We report the density of states near the Fermi level and Fermi velocity of 12 crystals of two elements, calculated at the PBE level with Elk. Structural relaxation was done separately, with PBEsol. Unlike the other columns, the mean atomic mass follows from the composition.

<table>
<tr><th>crystal</th><th>mean atomic mass (u)</th><th>DOS within 0.2 eV of the Fermi level (states/eV per atom)</th><th>mean Fermi velocity (×10⁵ m/s)</th></tr>
<tr><td>TaAs (zinc blende)</td><td>128</td><td>1.1</td><td>2.90</td></tr>
<tr><td>MoN (zinc blende)</td><td>55</td><td>1.0</td><td>3.86</td></tr>
<tr><td>Ti2Co (antifluorite)</td><td>52</td><td>1.0</td><td>2.85</td></tr>
<tr><td>TaGe (zinc blende)</td><td>127</td><td>0.8</td><td>3.83</td></tr>
<tr><td>MnPd (CsCl type)</td><td>81</td><td>0.6</td><td>5.94</td></tr>
<tr><td>NbFe3 (Fm-3m)</td><td>65</td><td>0.5</td><td>3.41</td></tr>
<tr><td>Mg2Cd (antifluorite)</td><td>54</td><td>0.5</td><td>9.45</td></tr>
<tr><td>YIn3 (Cu3Au type)</td><td>108</td><td>0.4</td><td>7.18</td></tr>
<tr><td>In3Pb (Cmmm)</td><td>138</td><td>0.4</td><td>11.12</td></tr>
<tr><td>TiN (rock salt)</td><td>31</td><td>0.4</td><td>7.24</td></tr>
<tr><td>MoP (WC type)</td><td>63</td><td>0.4</td><td>6.32</td></tr>
<tr><td>Al3Ag (P4/mmm)</td><td>47</td><td>0.3</td><td>11.10</td></tr>
</table>

Crystals with a higher density of states near the Fermi level tend to have a lower Fermi velocity. Mg2Cd and MoP go against this trend: Mg2Cd has the higher density of states near the Fermi level of the two (0.5 states/eV per atom against 0.4 states/eV per atom), yet its Fermi velocity is higher (9.45 ×10⁵ m/s against 6.32 ×10⁵ m/s). Likewise, MoN combines a higher density of states near the Fermi level than NbFe3 (1.0 states/eV per atom compared with 0.5 states/eV per atom) with a Fermi velocity that is higher (3.86 ×10⁵ m/s compared with 3.41 ×10⁵ m/s).